### A survey of crystals of four elements: computed degree of spin polarisation near the Fermi level and net spin moment per atom

The following table reports calculated values of the degree of spin polarisation near the Fermi level and net spin moment per atom for 7 crystals of four elements, obtained at the LDA level in CP2K. Structural relaxation preceded the calculations and was performed with PBE+D3(BJ). The column of mean atomic masses derives from the formulas and not from the calculations.

```
crystal,degree of spin polarisation (%),net moment per atom (μB),mean atomic mass (u)
VPSe2S2 (P3m1),5.7,0.122,50.7
Ti2VSe2S4 (P3m1),11.3,0.092,48.1
VGaSe2O2 (P-6m2),31.5,0.070,51.8
VSnSeS3 (Cm),38.5,0.098,57.5
VInSe2S2 (Cm),57.5,0.323,64.6
LaVTe2Se2 (P-6m2),75.4,0.336,100.5
VSnSe2S2 (P3m1),76.7,0.174,65.3
```

The largest net spin moment per atom in the set belongs to LaVTe2Se2 (0.336 μB), and the smallest to VGaSe2O2 (0.070 μB). On the whole, the mean atomic mass and the net spin moment per atom rise together: where the mean atomic mass is higher, the net spin moment per atom is usually larger too. A counterexample is provided by VGaSe2O2, whose mean atomic mass is higher than that of VPSe2S2 (51.8 u against 50.7 u) while its net spin moment per atom is smaller (0.070 μB against 0.122 μB). The comparison of VInSe2S2 and VSnSe2S2 is instructive: their mean atomic masses, 64.6 u and 65.3 u, nearly coincide, yet their net spin moments per atom of 0.323 μB and 0.174 μB are clearly apart.